Scope: 13 crystals that contain silicon. Quantities: band gaps. Method: PW91, run in ABINIT. Structures: relaxed in advance with PBEsol, not with the method used for these values. Mean atomic mass is derived from the formula, not from the calculations. The calculations do not address whether these crystals can all be made. Some have not been made.

<table>
<tr><th>crystal</th><th>mean atomic mass (u)</th><th>band gap (eV)</th></tr>
<tr><td>ZrTiSi2 (Pmmn)</td><td>48.82</td><td>0.00</td></tr>
<tr><td>TaSi2 (P6_222)</td><td>79.04</td><td>0.00</td></tr>
<tr><td>Ta2NbSiC2 (I4mm)</td><td>84.49</td><td>0.00</td></tr>
<tr><td>Ti3NiSi4 (Pm)</td><td>39.33</td><td>0.00</td></tr>
<tr><td>ZrHfSi2S2 (Imma)</td><td>65.00</td><td>0.00</td></tr>
<tr><td>HfSiGe (F222)</td><td>93.07</td><td>0.00</td></tr>
<tr><td>SiGe (P6_3mc)</td><td>50.36</td><td>0.29</td></tr>
<tr><td>SiGe (P-6m2)</td><td>50.36</td><td>0.35</td></tr>
<tr><td>SiC (R3m)</td><td>20.05</td><td>1.99</td></tr>
<tr><td>Hf3SiO8 (P2/m)</td><td>57.63</td><td>3.08</td></tr>
<tr><td>Na8TiSiO8 (P1)</td><td>21.55</td><td>3.36</td></tr>
<tr><td>Si5GeN8 (Pm)</td><td>23.22</td><td>4.10</td></tr>
<tr><td>Si2N2O (Cmc2_1)</td><td>20.04</td><td>5.03</td></tr>
</table>

Crystals with a higher mean atomic mass mostly have a smaller band gap. The tendency does not hold for Hf3SiO8 and Ti3NiSi4. Although Hf3SiO8 has the higher mean atomic mass, 57.63 u against 39.33 u, its band gap of 3.08 eV is larger than the 0.00 eV of Ti3NiSi4. Averaged over the 3 crystals that contain oxygen, the band gap is 3.82 eV. Over the remaining crystals it is 0.67 eV.